Calculated mean nearest-neighbour distance, interlayer binding energy and layer spacing of sheets that contain sulfur

Below are 12 sheets that contain sulfur. For each one the mean nearest-neighbour distance, interlayer binding energy and layer spacing were calculated with PBE+D3(BJ), using VASP.

| crystal | form | mean nearest-neighbour distance (Å) | binding energy of the two layers (J/m²) | layer spacing (Å) |
|---|---|---|---|---|
| ScGaS3 | parallel, S over S | 2.34 | 0.2334 | 9.575 |
| GaInS2 | parallel, S over Ga | 2.44 | 0.2834 | 7.917 |
| WTeS | turned 180°, S over W | 2.52 | 0.5961 | 6.481 |
| MoSeS | turned 180°, S over a hollow | 2.45 | 0.4825 | 6.262 |
| TiSeS | parallel, Se over Ti | 2.45 | 0.4395 | 6.001 |
| SiSnCS | parallel, Sn over S | 2.01 | 0.2226 | 7.857 |
| TiS2 | turned 180°, S over Ti | 2.41 | 0.4500 | 5.724 |
| WSeS | parallel, S over W | 2.45 | 0.5513 | 6.214 |
| Ta2SiS2 | parallel, S over Ta | 2.50 | 0.5240 | 8.738 |
| TaS2 | parallel, S over Ta | 2.47 | 0.5090 | 5.970 |
| GaSbSe2S | turned 180°, Se over Sb | 2.63 | 0.3442 | 9.193 |
| BeSiCS | turned 180°, S over C | 1.89 | 0.2789 | 6.548 |

The mean nearest-neighbour distance and the interlayer binding energy mostly rise together. A crystal with a larger mean nearest-neighbour distance usually has a higher interlayer binding energy. The trend fails for GaSbSe2S and WSeS. Their mean nearest-neighbour distance values are 2.63 Å and 2.45 Å. Their interlayer binding energy values are 0.3442 J/m² and 0.5513 J/m². The interlayer binding energy of GaSbSe2S is lower, although its mean nearest-neighbour distance is larger. Of all the crystals, WTeS has the highest interlayer binding energy. It is 0.5961 J/m². At the other end stands SiSnCS, with 0.2226 J/m². 3 crystals in the table contain gallium. Their mean interlayer binding energy is 0.2870 J/m². The other crystals have a mean interlayer binding energy of 0.4504 J/m².